The values in the table below are the surface energy, mean nearest-neighbour distance and density of states near the Fermi level of 9 films with (110) faces, calculated with PBEsol using VASP.

```
crystal	crystal structure	film	surface energy (J/m²)	mean nearest-neighbour distance (Å)	DOS within 0.2 eV of the Fermi level (states/eV per atom)
MgIr2Si(110)	Heusler	6.3 Å	1.62	2.5291	0.6
Ti2CN(110)	P4/mmm	8.5 Å	1.60	2.0574	0.2
KHg2(110)	Imma	4.3 Å	0.33	3.1578	0.6
AlNi(110)	CsCl type	18.2 Å	1.84	2.4564	0.5
MnFe2Co(110)	P4mm	7.9 Å	2.91	2.3706	1.2
CdCoNiGe(110)	P4mm	6.0 Å	1.31	2.4437	0.8
MnCoB4(110)	Pmm2	9.4 Å	2.65	1.8243	0.4
LiPd2Sn(110)	Heusler	4.4 Å	1.02	2.6651	0.4
TiAl2Co2(110)	I4mm	4.0 Å	2.14	2.3718	1.0
```

KHg2(110) comes out with the largest mean nearest-neighbour distance in the table (3.1578 Å), and MnCoB4(110) with the smallest mean nearest-neighbour distance (1.8243 Å). The surface energy and the mean nearest-neighbour distance broadly run against each other here, so that a higher surface energy usually comes with a smaller mean nearest-neighbour distance.

MgIr2Si(110) and CdCoNiGe(110) go against the trend. With a surface energy of 1.62 J/m², MgIr2Si(110) lies above CdCoNiGe(110) at 1.31 J/m², while its mean nearest-neighbour distance is larger, at 2.5291 Å against 2.4437 Å. A further case is AlNi(110) set against Ti2CN(110). Even though the surface energy of AlNi(110) (1.84 J/m²) is higher than that of Ti2CN(110) (1.60 J/m²), its mean nearest-neighbour distance is larger, at 2.4564 Å compared with 2.0574 Å for Ti2CN(110).